Crystals of space group I-42m that contain oxygen: lattice parameter c, density, minimum direct gap and mean nearest-neighbour distance

For 6 crystals of space group I-42m that contain oxygen, the lattice parameter c, density, minimum direct gap and mean nearest-neighbour distance were calculated with HSE06 in VASP 6.6.1, and the results are collected in the table.

```
crystal  c (Å)  density (g/cm³)  minimum direct gap (eV)  mean nearest-neighbour distance (Å)
Zr3TiO8  10.42              5.7                      5.3                                 1.98
Li3BiO4   9.12              5.1                      3.1                                 1.98
Al4CN2O   8.95              3.2                      3.6                                 1.91
Li3NbO4   8.92              3.2                      7.1                                 1.90
Li3VO4    8.62              2.7                      5.9                                 1.81
Li3PO4    8.21              2.5                      8.6                                 1.70
```

Among these crystals, the lattice parameter c is largest for Zr3TiO8 and smallest for Li3PO4, at 10.42 Å and 8.21 Å respectively. Crystals with a larger lattice parameter c tend to have a higher density as well.